This exercise uses 15 crystals that contain aluminium. Their minimum direct gaps come from calculations with LDA in CP2K. The structures used here come from an earlier relaxation with PBEsol. The mean atomic mass is not a calculated result. It follows from the formula.

| crystal | structure | minimum direct gap (eV) | mean atomic mass (u) |
|---|---|---|---|
| Al2Ga2InP5 | I-4m2 | 1.22 | 46 |
| GaAlP2 | P3m1 | 1.42 | 40 |
| AlBN2 | Pmc2_1 | 4.73 | 16 |
| YAl4InN6 | P3m1 | 1.62 | 33 |
| LaAlO3 | Cmcm | 4.40 | 43 |
| Na5AlSe2S2 | P2_1 | 2.20 | 36 |
| Al2GaAs3 | I-4m2 | 1.13 | 58 |
| Sc3Al2GaN6 | C2/m | 0.65 | 29 |
| La2ScAlO6 | P4/mmm | 2.69 | 45 |
| Sc4AlGaN6 | P4/nmm | 0.17 | 30 |
| AlBAsN | R3m | 0.68 | 32 |
| Al4InAs2P3 | Imm2 | 1.29 | 47 |
| Al2PbS4 | Cccm | 2.41 | 56 |
| Al2Ga2B3As7 | I-4m2 | 0.65 | 54 |
| GaAlP2 | Pmc2_1 | 1.50 | 40 |

Of all the crystals, AlBN2 has the largest minimum direct gap. It is 4.73 eV. At the other end stands Sc4AlGaN6, with 0.17 eV. In this table, knowing the minimum direct gap does not tell us much about the mean atomic mass. The mean minimum direct gap is 0.96 eV for the 7 crystals that contain gallium. For the others it is 2.50 eV.